### Crystals that contain sodium: minimum optical phonon frequency and density of states near the Fermi level

The table below lists the minimum optical phonon frequency and density of states near the Fermi level of 9 crystals that contain sodium, all of which were calculated with PBE in VASP.

```
crystal	structure	min. optical phonon at Γ (cm⁻¹)	DOS within 0.2 eV of the Fermi level (states/eV per atom)
NaTl	Fd-3m	57.3	0.416
NaPb	P4/mmm	105.9	0.478
CsNaAu2	P4/mmm	38.8	0.078
NaScPd2	P4/mmm	84.6	0.355
Na2LiSn	P6_3/mmc	48.2	0.744
NaSb	Fd-3m	-117.7	0.576
NaIn	Fd-3m	90.4	0.270
Na2Au3	Immm	40.2	0.233
NaAs	P4/mmm	125.8	0.357
```

In this table, the density of states near the Fermi level and the minimum optical phonon frequency do not seem to be related in any clear way. Of all the crystals in the table, NaAs has the highest minimum optical phonon frequency at 125.8 cm⁻¹, while NaSb has the lowest minimum optical phonon frequency at -117.7 cm⁻¹. The negative numbers in the phonon table should be read as imaginary frequencies. Where they appear, the structure is not stable in the form we calculated.